Band gaps of crystals that contain oxygen

For 10 crystals that contain oxygen, the band gaps were calculated with LDA, using CP2K. The results are gathered in the table below. These calculations start from structures that had been relaxed with r2SCAN, not with the method used for the values themselves. The column with the mean atomic mass is not calculated. Its values follow from the formula of each crystal.

| crystal | band gap (eV) | mean atomic mass (u) |
|---|---|---|
| MgCd7O8 (Cm) | 0.0 | 59 |
| TiAlO3 (R3c) | 0.0 | 25 |
| La2YTi3O9 (P4/mmm) | 0.0 | 44 |
| CuGeO3 (R-3) | 0.0 | 37 |
| ZnO (wurtzite) | 0.7 | 41 |
| MgNiO2 (R-3m) | 0.8 | 29 |
| LaAl4Bi3O12 (Im-3m) | 2.1 | 53 |
| TiGeO4 (I-4m2) | 2.3 | 31 |
| LaAlO3 (cubic perovskite) | 3.2 | 43 |
| AlGa3O6 (R3) | 3.2 | 33 |

Knowing the mean atomic mass of a crystal here tells us little about its band gap. The mean band gap is 2.1 eV for the 4 crystals that contain aluminium, and 0.6 eV for those that do not.